**Crystals that contain aluminium compared by density, minimum direct gap, maximum zone-centre phonon frequency without LO shift and mean nearest-neighbour distance**

Computed with PBEsol (CP2K 2026.2): density, minimum direct gap, maximum zone-centre phonon frequency without LO shift and mean nearest-neighbour distance for 15 crystals that contain aluminium.

```
crystal              density (g/cm³)  minimum direct gap (eV)  max. phonon at Γ, no LO shift (cm⁻¹)  mean nearest-neighbour distance (Å)
InAlSb2 (P3m1)                 4.895                     0.26                                302.00                                 2.73
Al2InSb3 (P3m1)                4.648                     0.52                                313.64                                 2.71
TaAlFe2 (Heusler)             10.636                     0.32                                349.83                                 2.53
Al2GaInSbAs3 (Amm2)            4.627                     0.31                                349.93                                 2.52
AlAgSe2 (I-42d)                4.931                     0.98                                350.64                                 2.47
Al2SbAs (P-4m2)                3.900                     0.68                                353.19                                 2.56
Ga3AlAs4 (Pmm2)                4.782                     0.54                                358.32                                 2.47
AlSbAs2 (Pmn2_1)               4.480                     0.71                                374.02                                 2.53
Al4SbAs3 (P-43m)               3.762                     0.67                                380.46                                 2.52
AlGaS3 (R-3)                   3.609                     1.63                                394.68                                 2.38
Al3GaAs2P2 (Fmm2)              3.418                     1.38                                415.93                                 2.41
Lu2AlGaS5O (Cm)                5.316                     0.89                                548.11                                 2.29
Al3InO6 (R-3)                  4.550                     3.53                                675.44                                 1.90
Al2GaInO6 (P-3m1)              5.336                     2.57                                745.62                                 1.92
AlInO3 (I4/mcm)                6.266                     0.72                                863.01                                 1.95
```

A higher maximum zone-centre phonon frequency without LO shift usually goes with a smaller mean nearest-neighbour distance. AlSbAs2 breaks the pattern relative to AlAgSe2, with a higher maximum zone-centre phonon frequency without LO shift (374.02 cm⁻¹ vs 350.64 cm⁻¹) but a larger mean nearest-neighbour distance (2.53 Å vs 2.47 Å).

The highest maximum zone-centre phonon frequency without LO shift belongs to AlInO3 (863.01 cm⁻¹) and the lowest to InAlSb2 (302.00 cm⁻¹). Mean maximum zone-centre phonon frequency without LO shift: 708.05 cm⁻¹ for the 4 crystals that contain oxygen, 358.42 cm⁻¹ for the others.

These results say nothing about whether each crystal can be synthesised, and a few of them exist only on paper.